## Calculated gap between filled and empty levels and maximum atomic spin moment of point defects in crystals that contain oxygen

For 11 point defects in crystals that contain oxygen I calculated the gap between filled and empty levels and maximum atomic spin moment with HSEsol, using VASP, and the following table sets out the results. For the structures I relied on a prior relaxation with r2SCAN, a separate method from the one behind these numbers.

```
crystal    crystal structure                                     defect  gap between filled and empty levels (eV)  max. spin moment of an atom (μB)
BaHf2PbO6               Pmm2                                    4.17% N                                      1.63                             0.521
Ti2SnPbO6               P4mm                                    16.7% F                                      1.47                             0.892
MgZnO2                Pmc2_1                 Ag-doped, cell of 32 atoms                                      1.21                             0.385
Ba2LaTaO6               Pmm2          Ta interstitial, cell of 31 atoms                                      1.20                             0.442
SiO2                  P6_322                 Fe-doped, cell of 36 atoms                                      1.17                             3.583
HfTi3O8                 C222  O vacancy (site 2 of 3), cell of 35 atoms                                      0.63                             0.002
Sc3InO6                   Cm                                   16.7% Zn                                      0.52                             0.249
LuYTa2O8                  P2                 Hf-doped, cell of 24 atoms                                      0.51                             0.297
CaSO4                   Cmcm               Ca vacancy, cell of 47 atoms                                      0.09                             0.256
MnAl2O4               spinel                 Au-doped, cell of 28 atoms                                      0.00                             4.465
Zn2Sn3O8              P6_3mc                  P-doped, cell of 26 atoms                                      0.00                             0.307
```

If there is a connection between gap between filled and empty levels and maximum atomic spin moment in these crystals, the table does not show it clearly. I find the largest maximum atomic spin moment for Au-doped MnAl2O4, at 4.465 μB, and the smallest for the O vacancy in HfTi3O8, at 0.002 μB.